I used GPAW with PBE to calculate the electron affinity, minimum direct gap and ionisation energy of 10 films that contain silicon, and the table lists the results. Before these calculations, I relaxed the crystal structures with PBEsol.

\begin{tabular}{lrrrrr}
\hline
crystal & crystal structure & film & electron affinity (eV) & minimum direct gap (eV) & ionisation energy (eV) \\
\hline
SiGeO4(100) & P-42\_1m & 6.5 Å & 5.32 & 3.0 & 8.278 \\
Si3GeC2(100) & Imm2 & 8.0 Å & 4.86 & 0.3 & 5.081 \\
ZnSiO3(100) & C2/m & 11.8 Å & 4.79 & 1.6 & 6.351 \\
Si3Ge2C(100) & I-4m2 & 3.6 Å & 4.08 & 0.2 & 4.269 \\
Mg5Si5Bi2As8(11-20) & – & 10 Å, Bi at the surface & 4.06 & 0.3 & 4.319 \\
MgSiP2(010) & Pna2\_1 & 12.1 Å & 3.93 & 1.8 & 5.619 \\
Si4Ge3SnC2(010) & Cm & 3.6 Å & 3.90 & 0.9 & 4.754 \\
SiGe2Sn(11-20) & R3m & 8.2 Å, H-capped & 3.47 & 1.2 & 4.530 \\
ZrSiC2(11-20) & P6\_3mc & 8.2 Å & 2.72 & 1.0 & 3.644 \\
Y2HfSiO7(010) & Cm & 9.2 Å & 1.75 & 4.0 & 5.662 \\
\hline
\end{tabular}

The minimum direct gap ranges from 0.2 eV for Si3Ge2C(100) to 4.0 eV for Y2HfSiO7(010). The table shows a general trend of larger minimum direct gaps in crystals with higher ionisation energies. Compared with ZrSiC2(11-20), Si3GeC2(100) has a higher ionisation energy, 5.081 eV against 3.644 eV. Its minimum direct gap, however, is smaller: 0.3 eV for Si3GeC2(100) and 1.0 eV for ZrSiC2(11-20). MgSiP2(010) and Y2HfSiO7(010) are almost alike in ionisation energy, at 5.619 eV and 5.662 eV, while their minimum direct gap differs clearly, being 1.8 eV for MgSiP2(010) and 4.0 eV for Y2HfSiO7(010).